Crystals that contain titanium: mean nearest-neighbour distance, density and formation energy

We calculated the mean nearest-neighbour distance, density and formation energy of 10 crystals that contain titanium with PET-OMat-S, using UPET. The values are collected below. The mean atomic mass is not a calculated result. It follows from the formula.

```
crystal           mean nearest-neighbour distance (Å)  density (g/cm³)  mean atomic mass (u)  formation energy (eV/atom)
TiW2 (C2/m)                                     2.711            14.24                138.52                      −0.065
TiNiIrRu (P4mm)                                 2.583            12.02                 99.96                      −0.195
TiCoRuW (P4mm)                                  2.587            11.60                 97.93                      −0.183
HfTiVN3 (C2/m)                                  2.104             8.67                 53.22                      −1.523
TiNb5Cr2C4 (Pm)                                 2.112             7.06                 55.37                      −0.397
TiNiBi2Te6 (R3)                                 2.792             7.00                129.01                      −0.197
Ti2Nb3VN6 (Cm)                                  2.096             6.87                 42.45                      −1.228
Ti3CN2 (P-3m1)                                  2.130             5.18                 30.60                      −1.504
TiAl8Cu3 (C222)                                 2.582             3.92                 37.86                      −0.052
CaLiTiH6 (F-43m)                                1.941             1.60                 11.21                      −0.197
```

Of all entries, TiNiBi2Te6 reaches the largest mean nearest-neighbour distance with 2.792 Å, while CaLiTiH6 stays at 1.941 Å, the smallest value listed. The mean nearest-neighbour distance and the mean atomic mass tend to rise together: where the mean nearest-neighbour distance is larger, the mean atomic mass is usually higher. Ti3CN2 goes against this tendency. Its mean nearest-neighbour distance is larger than that of HfTiVN3 (2.130 Å against 2.104 Å), yet its mean atomic mass is lower (30.60 u against 53.22 u). A further case is TiAl8Cu3 against TiNb5Cr2C4: mean nearest-neighbour distance of 2.582 Å for TiAl8Cu3 and 2.112 Å for TiNb5Cr2C4, so TiAl8Cu3 has the larger mean nearest-neighbour distance, whereas the mean atomic mass of TiAl8Cu3 is lower (37.86 u against 55.37 u).